# Volume per atom and density of crystals that contain oxygen

Values of volume per atom and density for 11 crystals that contain oxygen are given below. They were calculated with the unnamed code at the PBEsol+D4 level. The mean atomic mass is not a calculated result. It follows from the formula.

\begin{tabular}{lrrr}
\hline
crystal & volume per atom (Å³) & mean atomic mass (u) & density (g/cm³) \\
\hline
MgO (rock salt) & 9.3 & 20.15 & 3.6 \\
TiO2 (P4\_2/mnm) & 10.2 & 26.62 & 4.3 \\
TiO (NiAs type) & 9.3 & 31.93 & 5.7 \\
MnO (rock salt) & 10.4 & 35.47 & 5.6 \\
CoO (rock salt) & 9.0 & 37.47 & 6.9 \\
SnO2 (rutile) & 12.1 & 50.24 & 6.9 \\
CdO (rock salt) & 12.7 & 64.20 & 8.4 \\
HfO2 (rutile) & 12.4 & 70.16 & 9.4 \\
HfO2 (P4\_2/nmc) & 10.9 & 70.16 & 10.7 \\
IrO2 (Pa-3) & 9.5 & 74.74 & 13.1 \\
BiClO (P4/nmm) & 17.9 & 86.81 & 8.0 \\
\hline
\end{tabular}

For IrO2 the density is 13.1 g/cm³, the highest value here. For MgO it is 3.6 g/cm³, the lowest value. In most cases, the crystal with the higher density also has the higher mean atomic mass. Compare HfO2 (P4_2/nmc) with BiClO. The density is 10.7 g/cm³ for HfO2 (P4_2/nmc) and 8.0 g/cm³ for BiClO. The mean atomic mass is 70.16 u for HfO2 (P4_2/nmc) and 86.81 u for BiClO, so HfO2 (P4_2/nmc) has the lower mean atomic mass despite its higher density. BiClO has the heavier atoms, yet it is less dense than HfO2 (P4_2/nmc). Its atoms take up more room: 17.9 Å³ per atom against 10.9 Å³. Density is the mean atomic mass divided by the volume per atom, so the larger volume outweighs the heavier atoms.